### Values of volume per atom, density, longitudinal speed of sound and elastic constant C13 for crystals that contain oxygen

Below are 13 crystals that contain oxygen with their volume per atom, density, longitudinal speed of sound and elastic constant C13. All values were calculated with rigid-ion Morse using LAMMPS.

| crystal | structure | volume per atom (Å³) | density (g/cm³) | longitudinal speed of sound (km/s) | C13 (GPa) |
|---|---|---|---|---|---|
| SrO | NiAs type | 17.17 | 5.012 | 5.0 | 38 |
| Zn5CoO6 | P3m1 | 11.68 | 5.707 | 5.9 | 117 |
| Sr3ZrTiO7 | I4mm | 14.32 | 4.965 | 6.8 | 74 |
| Mg5CoO6 | P3m1 | 12.05 | 3.175 | 7.0 | 102 |
| SnSiO4 | R-3m | 22.28 | 2.619 | 7.0 | 70 |
| SnO2 | P4_2/mnm | 11.97 | 6.971 | 7.3 | 131 |
| Ba2CaTi3O9 | P-3m1 | 12.37 | 5.393 | 7.3 | 82 |
| GeSn3O8 | R-3 | 10.53 | 7.314 | 7.5 | 131 |
| MgCoO2 | R-3m | 9.54 | 5.016 | 7.7 | 93 |
| MgGeO3 | R32 | 9.79 | 4.916 | 8.1 | 111 |
| Mg3Al2O6 | R3m | 10.47 | 3.213 | 8.2 | 114 |
| MgSiO3 | R-3 | 9.26 | 3.602 | 9.0 | 82 |
| ScAlO3 | R3c | 10.04 | 3.967 | 9.4 | 120 |

On the whole, a larger volume per atom goes along with a lower longitudinal speed of sound in this table. Ba2CaTi3O9 and Zn5CoO6 go against the trend. With 12.37 Å³ against 11.68 Å³, Ba2CaTi3O9 has the larger volume per atom, yet its longitudinal speed of sound of 7.3 km/s is higher than the 5.9 km/s of Zn5CoO6.

Mg3Al2O6 and MgCoO2 also go against the trend. Mg3Al2O6 has the larger volume per atom (10.47 Å³ against 9.54 Å³), yet its longitudinal speed of sound is higher (8.2 km/s against 7.7 km/s). ScAlO3 comes out on top for longitudinal speed of sound with 9.4 km/s, while SrO sits at the bottom with 5.0 km/s.